For 7 crystals that contain caesium, the band gap and volume per atom were calculated with optPBE-vdW using VASP 6.6.1, and the results are collected in the following table.

```
crystal              band gap (eV)  volume per atom (Å³)
CsBaBr3 (Pnma)                4.33                41.868
CsPbBr3 (Pnma)                2.89                39.025
Cs2Ca2AsP (P4mm)              1.62                36.229
Cs2Ca2SbAs (P4mm)             1.57                40.555
Cs4Ca4SbAs2P (I4mm)           1.57                38.574
CsCd4AsN2 (P4/mmm)            0.00                23.443
CsZn4AsN2 (P4/mmm)            0.00                18.310
```

Sorting the crystals by volume per atom reveals a general tendency for the band gap to be larger where the volume per atom is larger. A counterexample is provided by Cs2Ca2SbAs, whose volume per atom of 40.555 Å³ is larger than the 36.229 Å³ of Cs2Ca2AsP, while its band gap of 1.57 eV is smaller than that of Cs2Ca2AsP, which is 1.62 eV.